# Table of gap between filled and empty levels and maximum atomic spin moment for point defects in crystals that contain aluminium

This table records the gap between filled and empty levels and maximum atomic spin moment calculated for 8 point defects in crystals that contain aluminium. The unnamed code was used with HSE06+D3(BJ)-ATM throughout. The calculations used structures previously relaxed with PBEsol.

```json
[
  {"crystal": "LaYAl2O6", "crystal structure": "R32", "defect": "Cd-doped, cell of 40 atoms", "gap between filled and empty levels (eV)": 0.000, "max. spin moment of an atom (μB)": 0.1},
  {"crystal": "AlGaCu2O4", "crystal structure": "C2/m", "defect": "Cd-doped, +2.4% biaxial strain in the (10-10) plane, cell of 32 atoms", "gap between filled and empty levels (eV)": 0.000, "max. spin moment of an atom (μB)": 0.2},
  {"crystal": "ScAl2GaN4", "crystal structure": "Pm", "defect": "H interstitial, +3% biaxial strain in the (010) plane, cell of 33 atoms", "gap between filled and empty levels (eV)": 0.712, "max. spin moment of an atom (μB)": 0.2},
  {"crystal": "AlN", "crystal structure": "wurtzite", "defect": "C-doped, +2.4% biaxial strain in the (0001) plane, cell of 48 atoms", "gap between filled and empty levels (eV)": 1.680, "max. spin moment of an atom (μB)": 0.4},
  {"crystal": "Ba2TaAlO6", "crystal structure": "Fm-3m", "defect": "Ta vacancy, cell of 39 atoms", "gap between filled and empty levels (eV)": 0.000, "max. spin moment of an atom (μB)": 0.5},
  {"crystal": "AlGaO3", "crystal structure": "Cm", "defect": "Ti-doped, cell of 30 atoms", "gap between filled and empty levels (eV)": 2.058, "max. spin moment of an atom (μB)": 0.6},
  {"crystal": "TaVAl2O8", "crystal structure": "Cm", "defect": "O vacancy (site 5 of 8), cell of 35 atoms", "gap between filled and empty levels (eV)": 2.252, "max. spin moment of an atom (μB)": 0.7},
  {"crystal": "AlGa3O6", "crystal structure": "Cm", "defect": "Ga vacancy (site 3 of 3), cell of 29 atoms", "gap between filled and empty levels (eV)": 1.321, "max. spin moment of an atom (μB)": 0.8}
]
```

Of the crystals in the table, the Ga vacancy in AlGa3O6 had the largest maximum atomic spin moment, at 0.8 μB, and Cd-doped LaYAl2O6 the smallest, at 0.1 μB. Crystals with a larger maximum atomic spin moment mostly had a larger gap between filled and empty levels as well. The Ta vacancy in Ba2TaAlO6 and the H interstitial in ScAl2GaN4 went against this. With a maximum atomic spin moment of 0.5 μB, the Ta vacancy in Ba2TaAlO6 exceeded the H interstitial in ScAl2GaN4, at 0.2 μB, yet the gap between filled and empty levels of the Ta vacancy in Ba2TaAlO6 was 0.000 eV and thus smaller than the 0.712 eV of the H interstitial in ScAl2GaN4. A further exception was found for the Ga vacancy in AlGa3O6 and Ti-doped AlGaO3: the Ga vacancy in AlGa3O6 had the larger maximum atomic spin moment (0.8 μB against 0.6 μB), yet its gap between filled and empty levels was smaller than that of Ti-doped AlGaO3 (1.321 eV against 2.058 eV).